For 15 crystals of space group Immm, the transverse speed of sound and bulk modulus were calculated with MACE-MPA-0. The program used was MACE. The table below shows the results. The mean atomic mass in the table is not a result of the calculations. It follows directly from the chemical formula.

| crystal | transverse speed of sound (km/s) | bulk modulus (GPa) | mean atomic mass (u) |
|---|---|---|---|
| GePb2Se2S | 1.85 | 50.52 | 113 |
| MgPb2Se2S | 1.88 | 47.63 | 105 |
| Y3Sb2P | 2.78 | 67.31 | 90 |
| MnFeNi5Pt | 3.07 | 202.45 | 75 |
| Ni5Pd2 | 2.82 | 189.85 | 72 |
| TaNb2C3 | 4.44 | 351.40 | 67 |
| KNi2Sb2P2 | 1.80 | 44.39 | 66 |
| VW2Si6 | 4.53 | 265.60 | 65 |
| ZrHf2SnO8 | 3.51 | 196.30 | 58 |
| Sr2CuS2O | 2.27 | 61.39 | 53 |
| Zr2AlSi2 | 4.05 | 134.95 | 53 |
| Y2ScIn2N5 | 3.97 | 157.50 | 52 |
| Zr2VN3 | 4.10 | 223.19 | 46 |
| TaNbAl2O8 | 4.24 | 199.11 | 38 |
| TiSi2SnO8 | 5.21 | 225.91 | 29 |

Among these crystals, the bulk modulus ranges from 44.39 GPa for KNi2Sb2P2 to 351.40 GPa for TaNb2C3. In general, the bulk modulus is higher where the transverse speed of sound is higher, although there are exceptions.

Compare Zr2AlSi2 and MnFeNi5Pt. Zr2AlSi2 has the higher transverse speed of sound, 4.05 km/s against 3.07 km/s. Its bulk modulus, however, is lower: 134.95 GPa against 202.45 GPa. Averaged over the 3 crystals that contain sulfur, the bulk modulus is 53.18 GPa. Averaged over the rest, it is 188.16 GPa.